# Results for point defects in crystals that contain niobium: distance to the site's neighbours and change in volume per atom

For 9 point defects in crystals that contain niobium, I calculated the distance to the site's neighbours and change in volume per atom with SevenNet-0 as implemented in SevenNet. The results are collected in the following table.

```
crystal       crystal structure                                          defect  mean distance to neighbours (Å)  change in volume (%)
KNbO3                       R3m                                        8.33% Cl                           2.5408                   8.2
Ta2Nb4CN2                    C2                                          25% Pb                           2.6509                   6.5
Hf2Nb2Mo2C5                  Cm                                           25% W                           2.1842                   0.1
NbC                      I4/mmm  25% S, +1.6% biaxial strain in the (001) plane                           2.4817                  11.3
Ta6NbC7                    Immm                                        16.7% Hf                           2.2748                   1.3
Ti4NbC2N3                   R3m                                         16.7% O                           2.1866                   0.2
Nb                          bcc                       W-doped, cell of 32 atoms                           2.8428                  −0.4
NbFe2                  P6_3/mmc                                        8.33% Hf                           2.8721                   0.9
NbAl2Ru2WMo2              P-4m2                                        12.5% Zn                           2.6936                   0.0
```

In this table I see no clear relation between the change in volume per atom and the distance to the site's neighbours. The distance to the site's neighbours ranges from 2.1842 Å for Hf2Nb2Mo2C5 with 25% W to 2.8721 Å for NbFe2 with 8.33% Hf. I find a mean distance to the site's neighbours of 2.3556 Å for the 5 crystals that contain carbon, and 2.7373 Å for the rest.